### Calculated mean nearest-neighbour distance and minimum direct gap for crystals of three elements

The table below covers 10 crystals of three elements. The mean nearest-neighbour distance and minimum direct gap in it were calculated with rVV10, using VASP 6.6.1.

```json
[
  {"crystal": "Sc2SnTe4 (R-3m)", "mean nearest-neighbour distance (Å)": 2.9923, "minimum direct gap (eV)": 0.76},
  {"crystal": "WMoSe4 (Pmma)", "mean nearest-neighbour distance (Å)": 2.5751, "minimum direct gap (eV)": 1.09},
  {"crystal": "SbTeS2 (P1)", "mean nearest-neighbour distance (Å)": 2.5191, "minimum direct gap (eV)": 0.33},
  {"crystal": "Mo2TeS3 (P3m1)", "mean nearest-neighbour distance (Å)": 2.4998, "minimum direct gap (eV)": 0.76},
  {"crystal": "AlGa3P4 (Cm)", "mean nearest-neighbour distance (Å)": 2.3889, "minimum direct gap (eV)": 1.49},
  {"crystal": "MoAsF (R3m)", "mean nearest-neighbour distance (Å)": 2.3403, "minimum direct gap (eV)": 1.29},
  {"crystal": "MgSn3O4 (P4mm)", "mean nearest-neighbour distance (Å)": 2.1683, "minimum direct gap (eV)": 1.80},
  {"crystal": "ZnPbO2 (P4mm)", "mean nearest-neighbour distance (Å)": 2.1434, "minimum direct gap (eV)": 1.72},
  {"crystal": "GeSnO4 (P-3m1)", "mean nearest-neighbour distance (Å)": 2.0596, "minimum direct gap (eV)": 1.45},
  {"crystal": "H3C3S (P2_1/c)", "mean nearest-neighbour distance (Å)": 1.2470, "minimum direct gap (eV)": 1.35}
]
```

Among these crystals, MgSn3O4 has the largest minimum direct gap, 1.80 eV, while SbTeS2 has the smallest, 0.33 eV. If you sort by minimum direct gap, the mean nearest-neighbour distance mostly goes down, so a larger minimum direct gap tends to come with a smaller mean nearest-neighbour distance.

If you compare MgSn3O4 with H3C3S, it goes against the trend. MgSn3O4 has the larger minimum direct gap (1.80 eV against 1.35 eV), and still its mean nearest-neighbour distance (2.1683 Å) is larger than that of H3C3S (1.2470 Å). The 3 crystals that contain tellurium have a mean minimum direct gap of 0.62 eV, and the rest have one of 1.46 eV.